**Calculated band gaps of crystals that contain titanium**

For 16 crystals that contain titanium, the band gaps were calculated with GLLB-SC, using GPAW, and are given below. The crystal structures had been relaxed with PBE before these calculations. The mean atomic mass was obtained from the formula of each crystal, not from the calculations.

```
crystal     structure  band gap (eV)  mean atomic mass (u)
ZrTiS4         P4/nbm            1.1                  44.6
HfTiS4       P2_12_12            1.2                  59.1
TiHgN2           P3m1            1.9                  69.1
TiTl2CdTe4      I-42m            1.9                 134.9
TiPb3F10         Pmmm            3.3                  61.4
PbTiO3           P4mm            3.4                  60.6
BaTi2PbO6        I4mm            3.7                  53.6
Sr2HfTiO6      P4/mmm            3.8                  49.8
HfTi3O8          C2/m            3.9                  37.5
PbTiO3            R3m            3.9                  60.6
Ba3ZrTi2O9       Cmmm            4.1                  49.5
MgTi2O5          Cmcm            4.9                  25.0
ZrHf2TiO8       P-42m            5.7                  52.0
TiO2           P6_222            5.7                  26.6
TiSiO4             C2            5.9                  23.3
TiSiO4          P-6m2            6.3                  23.3
```

Crystals with a higher mean atomic mass mostly had a smaller band gap. One counterexample was PbTiO3 (R3m), whose mean atomic mass of 60.6 u was higher than that of ZrTiS4, at 44.6 u. Its band gap, 3.9 eV, was nevertheless larger than the 1.1 eV found for ZrTiS4. No crystal in the table had a band gap above that of TiSiO4 (P-6m2), which was 6.3 eV, or below that of ZrTiS4, which was 1.1 eV.

Calculations of this kind did not show whether all of these crystals can be made, and some of them exist only on paper.